The values below were calculated, not measured. They cover elastic constant C12, Young's modulus and minimum optical phonon frequency for 10 crystals of space group P-43m and were obtained with MACE-MPA-0 in MACE.

```
crystal      C12 (GPa)  Young's modulus (GPa)  min. optical phonon at Γ (cm⁻¹)
Zr4CoIr3Sb4      111.1                    178                            100.5
Y4MgP4O           66.7                     82                             65.6
Ga3In5Ni4         54.9                     76                             65.5
Ga3In5Pt4         73.1                     51                             50.0
Ga3In5Pd4         61.5                     46                             53.6
SrLiIn3P4         45.6                     38                             51.3
GeSn3Pb4          24.1                     22                             21.7
Na3CuCl4          20.9                     13                             60.5
Rb4VS4             2.3                     11                             20.9
Na3LiI4           11.8                      7                             32.1
```

The elastic constant C12 ranged from 2.3 GPa for Rb4VS4 to 111.1 GPa for Zr4CoIr3Sb4. Where the elastic constant C12 was higher, the Young's modulus was mostly higher too. Against this tendency, Ga3In5Pt4 had a higher elastic constant C12 than Y4MgP4O (73.1 GPa and 66.7 GPa) but a lower Young's modulus (51 GPa and 82 GPa). The series Ga3In5Ni4 54.9 GPa, Ga3In5Pd4 61.5 GPa, Ga3In5Pt4 73.1 GPa replaced one element by the next in its group, and each step raised the elastic constant C12.